## Point defects in crystals that contain selenium: outward shift of the neighbours, maximum gap near the Fermi level and maximum shift of a host atom

For 14 point defects in crystals that contain selenium I calculated the outward shift of the neighbours, maximum gap near the Fermi level and maximum shift of a host atom with PBEsol, using VASP 6.6.1, and collected the results below.

| crystal | crystal structure | defect | mean outward shift of neighbours (Å) | max. gap near the Fermi level (eV) | max. shift of a host atom (Å) |
|---|---|---|---|---|---|
| Cd2PbTe2Se | Cm | Te vacancy (site 4 of 4), cell of 35 atoms | -0.7 | 0.73 | 0.95 |
| GaSb3Te2Se4 | – | Sb vacancy (site 2 of 3), sheet, cell of 19 atoms | -0.2 | 0.44 | 0.80 |
| Cd2SeS | R3m | Se vacancy (site 1 of 2), cell of 31 atoms | -0.3 | 0.96 | 0.73 |
| Zn4SeS3 | P3m1 | S vacancy (site 2 of 3), cell of 31 atoms | -0.2 | 1.22 | 0.65 |
| PtSe2 | – | Pt vacancy, sheet, cell of 35 atoms | -0.1 | 0.45 | 0.62 |
| CdPbSeS | R3m | Se vacancy, cell of 27 atoms | -0.1 | 0.39 | 0.34 |
| MgZn5Se6 | Pmm2 | Zn vacancy (site 2 of 3), cell of 23 atoms | -0.2 | 1.32 | 0.26 |
| NaSbTeSe | R3m | Se-on-Sb antisite, cell of 28 atoms | 0.1 | 0.32 | 0.19 |
| La2SeO2 | C2/m | O vacancy, +1% biaxial strain in the (10-10) plane, cell of 29 atoms | 0.1 | 1.65 | 0.13 |
| Pb2TeSe | R-3m | Pb vacancy, cell of 27 atoms | 0.0 | 0.70 | 0.12 |
| TiSn3SeS7 | Cm | Se-on-Sn antisite (next to 6 S), cell of 24 atoms | -0.1 | 0.30 | 0.09 |
| MgZn4SeS4 | R3m | Se-on-S antisite (site 3 of 4), cell of 30 atoms | 0.1 | 1.62 | 0.09 |
| W2SeS3 | – | Se-on-S antisite (site 2 of 3), sheet, cell of 36 atoms | 0.0 | 1.83 | 0.05 |
| AlGaCu2Se4 | I-4 | Ga-on-Al antisite, cell of 32 atoms | 0.0 | 0.42 | 0.02 |

Maximum gap near the Fermi level and outward shift of the neighbours show no clear connection in this set of crystals. The maximum gap near the Fermi level runs from 0.30 eV for the Se-on-Sn antisite in TiSn3SeS7 up to 1.83 eV for the Se-on-S antisite in W2SeS3.